## Crystals of three elements: volume per atom, effective electron mass and effective hole mass

For 7 crystals of three elements, the table gives the volume per atom, effective electron mass and effective hole mass that VASP yields at the GAM level.

\begin{tabular}{lrrr}
\hline
crystal & volume per atom (Å³) & electron mass (mₑ) & hole mass (mₑ) \\
\hline
SrCa2Te3 (P-3m1) & 36.2 & 0.4 & 0.361 \\
SrCa2Se3 (P-3m1) & 29.1 & 0.4 & 0.444 \\
Al7Sb3As4 (R3m) & 26.9 & 0.1 & 0.220 \\
MgPbP2 (I-42d) & 26.9 & 0.1 & 0.244 \\
Al5Sb3P2 (R3m) & 26.4 & 0.2 & 0.223 \\
GaIn6P7 (R3) & 25.5 & 0.1 & 0.191 \\
AgPN2 (I-42d) & 11.5 & 0.5 & 1.232 \\
\hline
\end{tabular}

The effective hole mass does not follow the volume per atom in any clear way here. At 36.2 Å³, the volume per atom of SrCa2Te3 exceeds that of every other crystal here, and at 11.5 Å³, the volume per atom of AgPN2 falls below all the rest.